# Point defects in crystals that contain barium and their density of states near the Fermi level, change in volume per atom and distance to the site's neighbours

This update covers 12 point defects in crystals that contain barium, with the density of states near the Fermi level, change in volume per atom and distance to the site's neighbours of each calculated with PBE in Quantum ESPRESSO.

```
crystal      crystal structure                                           defect  DOS within 0.4 eV of the Fermi level (states/eV per atom)  change in volume (%)  mean distance to neighbours (Å)
BaHg                 CsCl type                       Al-doped, cell of 32 atoms                                                       0.79                -0.244                            3.617
BaAl4                     Immm  11.1% Rb, −3% biaxial strain in the (100) plane                                                       0.30                -0.021                            3.524
Ba5Al5Pb                 P-6m2                       La-doped, cell of 33 atoms                                                       0.46                -1.878                            3.396
BaIn4Si3                P4/mmm                                         16.7% Ge                                                       0.48                 1.127                            3.001
Ba2TiNbO6               P4/mmm                                         12.5% La                                                       0.25                -0.487                            2.827
Ba3Al3SiGe2                R32                       Zn-doped, cell of 36 atoms                                                       0.53                 0.874                            2.506
BaAl2P2               P6_3/mmc                                           25% Ge                                                       0.29                 3.123                            2.492
Ba2HfTaO6               P4/mmm                       Cl-doped, cell of 30 atoms                                                       0.20                 3.765                            2.372
Ba2ZrNbO6                Fm-3m                       Sb-doped, cell of 40 atoms                                                       0.14                 3.204                            2.222
Ba2MgReO6                Fm-3m                                          16.7% N                                                       0.00                 1.349                            2.070
BaGa2H2                  P-3m1                        O-doped, cell of 30 atoms                                                       0.10                 3.122                            1.936
BaSrRu2O6                 Imm2                                          16.7% N                                                       0.39                -0.785                            1.804
```

Where the density of states near the Fermi level is higher, the distance to the site's neighbours is usually larger too. Compare Zn-doped Ba3Al3SiGe2 with BaAl4 with 11.1% Rb. The density of states near the Fermi level is higher for Zn-doped Ba3Al3SiGe2 (0.53 states/eV per atom against 0.30 states/eV per atom), but the distance to the site's neighbours of Zn-doped Ba3Al3SiGe2 is smaller (2.506 Å against 3.524 Å). Cl-doped Ba2HfTaO6 and BaSrRu2O6 with 16.7% N break the tendency too, since BaSrRu2O6 with 16.7% N reaches the higher density of states near the Fermi level (0.39 states/eV per atom against 0.20 states/eV per atom) but ends up with the smaller distance to the site's neighbours (1.804 Å against 2.372 Å). Al-doped BaHg comes out on top for distance to the site's neighbours with 3.617 Å, while BaSrRu2O6 with 16.7% N sits at the bottom with 1.804 Å. If we take only the 5 crystals that contain oxygen, their mean distance to the site's neighbours is 2.259 Å, while the rest of the table averages 2.925 Å.